For 13 crystals with the bcc structure I computed lattice parameter a, shear modulus and bulk modulus at the MACE-MPA-0 level in MACE 0.3.16. The table gives the values.

| crystal | a (Å) | shear modulus (GPa) | bulk modulus (GPa) |
|---|---|---|---|
| W | 3.175 | 151 | 368.04 |
| Mo | 3.151 | 109 | 307.14 |
| Fe | 2.877 | 99 | 204.47 |
| Ta | 3.319 | 34 | 202.82 |
| Cr | 2.865 | 137 | 201.68 |
| V | 2.979 | 20 | 185.12 |
| Mn | 2.801 | 77 | 114.87 |
| Sb | 3.771 | 12 | 64.42 |
| Mg | 3.566 | 12 | 39.00 |
| Li | 3.430 | 9 | 17.06 |
| Sr | 4.766 | 4 | 11.94 |
| Na | 4.184 | 3 | 7.32 |
| Rb | 5.613 | 2 | 6.43 |

- The largest lattice parameter a in the table belongs to Rb (5.613 Å), the smallest to Mn (2.801 Å).
- Sorting by shear modulus shows a tendency: the crystals with a higher shear modulus mostly have a smaller lattice parameter a.
- An exception is W: its shear modulus (151 GPa) is higher than that of Mn (77 GPa), yet its lattice parameter a (3.175 Å) is larger than that of Mn (2.801 Å).